Results for crystals of space group P3m1: elastic constant C33, elastic constant C13 and density

The 19 crystals of space group P3m1 in the following table were each treated with PET-OMat-S in UPET, and the table shows the calculated elastic constant C33, elastic constant C13 and density.

| crystal | C33 (GPa) | C13 (GPa) | density (g/cm³) |
|---|---|---|---|
| InBN2 | 493 | 101.7 | 5.929 |
| MgCd2HgS4 | 84 | 36.5 | 4.692 |
| Co6Ni2SiGe3 | 308 | 99.0 | 8.685 |
| VSi3C4 | 435 | 84.7 | 3.527 |
| Hg6Se5S | 70 | 27.6 | 7.473 |
| AlIn2Sb2P | 93 | 23.5 | 4.761 |
| LaScGaN3 | 295 | 82.7 | 6.264 |
| Hf5NbCN5 | 405 | 176.7 | 12.617 |
| NiPtSi | 164 | 130.4 | 11.483 |
| Zn2Cd4Se3S3 | 97 | 34.0 | 4.877 |
| Ni4Cu5Sn3 | 235 | 85.5 | 9.207 |
| Zn5NiO6 | 176 | 97.4 | 5.390 |
| CoNiCu | 319 | 98.8 | 9.007 |
| ZnSnN2 | 216 | 65.0 | 6.267 |
| Li18Ga5Si3 | 81 | 6.0 | 2.256 |
| MgCd2Se2S | 107 | 40.9 | 5.569 |
| Al3SbPN | 162 | 61.0 | 3.534 |
| BSbP2 | 60 | -6.0 | 4.247 |
| MgCd2CuS4 | 90 | 41.3 | 3.939 |

Of the crystals in the table, Hf5NbCN5 has the highest density (12.617 g/cm³) and Li18Ga5Si3 the lowest density (2.256 g/cm³). As the elastic constant C13 becomes higher, the density mostly becomes higher too, with some exceptions. Compare VSi3C4 with Hg6Se5S: VSi3C4 has the higher elastic constant C13 (84.7 GPa against 27.6 GPa) but the lower density (3.527 g/cm³ against 7.473 g/cm³).

Whether all of these crystals can be made is not something this type of calculation can answer, and some exist only on paper.